Calculations with PET-OMAD-S+D3(BJ) in UPET give the minimum optical phonon frequency and lattice parameter a of the 14 crystals of space group Imm2 that contain arsenic shown in the table. The mean atomic mass column is derived from the formula of each crystal, not calculated.

| crystal | min. optical phonon at Γ (cm⁻¹) | mean atomic mass (u) | a (Å) |
|---|---|---|---|
| GaB2Sb2As | 87 | 68 | 3.7352 |
| GaIn2AsN2 | 82 | 67 | 3.6540 |
| Al5As2P3 | 74 | 38 | 3.8923 |
| AlGa2As3 | 69 | 65 | 3.9700 |
| Al3SbAsP | 67 | 51 | 4.0249 |
| GaIn2AsP2 | 63 | 73 | 4.0638 |
| Ga5As2P3 | 61 | 59 | 3.8689 |
| In3AsP2 | 55 | 80 | 4.1645 |
| GaIn2As3 | 47 | 87 | 4.1522 |
| Ga2In3AsP4 | 46 | 68 | 4.0052 |
| Al3In2As5 | 44 | 69 | 4.0817 |
| Al3In2As4P | 44 | 64 | 4.0498 |
| GaIn2Sb2As | 36 | 103 | 4.3288 |
| Al2In5SbAs6 | 30 | 86 | 4.2110 |

- A higher minimum optical phonon frequency mostly goes with a smaller lattice parameter a in this table.
- The trend does not hold for every pair. In3AsP2 has the higher minimum optical phonon frequency (55 cm⁻¹ against 44 cm⁻¹), yet its lattice parameter a is larger than that of Al3In2As4P (4.1645 Å against 4.0498 Å).
- Reading down the minimum optical phonon frequency column, the highest value is that of GaB2Sb2As, 87 cm⁻¹, and the lowest value is that of Al2In5SbAs6, 30 cm⁻¹.